Electron affinity and ionisation energy across films that contain indium

We ran PBE calculations in VASP on 7 films that contain indium, and the table shows the resulting electron affinity and ionisation energy. These calculations start from structures that had already been relaxed with PBEsol.

| crystal | crystal structure | film | electron affinity (eV) | ionisation energy (eV) |
|---|---|---|---|---|
| In2SbN(11-20) | R3m | 3.9 Å | 3.94 | 4.914 |
| GaInSbN(11-20) | R3m | 7.7 Å | 4.32 | 4.432 |
| GaInSb2(11-20) | P3m1 | 6.7 Å | 4.38 | 4.868 |
| AlInSbAs(11-20) | R3m | 8.7 Å | 3.97 | 4.907 |
| In2O3(0001) | R-3c | 9.7 Å | 4.98 | 6.480 |
| AlInP2(11-20) | P3m1 | 6.0 Å | 4.43 | 5.572 |
| Al5InP6(010) | Cm | 17.6 Å | 4.48 | 5.631 |

The ionisation energy ranges from 4.432 eV for GaInSbN(11-20) up to 6.480 eV for In2O3(0001). As a rule of thumb for this table, a higher ionisation energy goes along with a larger electron affinity, though not in every case. In2SbN(11-20) and GaInSbN(11-20) break the pattern: In2SbN(11-20) has the higher ionisation energy of the two (4.914 eV versus 4.432 eV), and still its electron affinity (3.94 eV) is smaller than that of GaInSbN(11-20) (4.32 eV).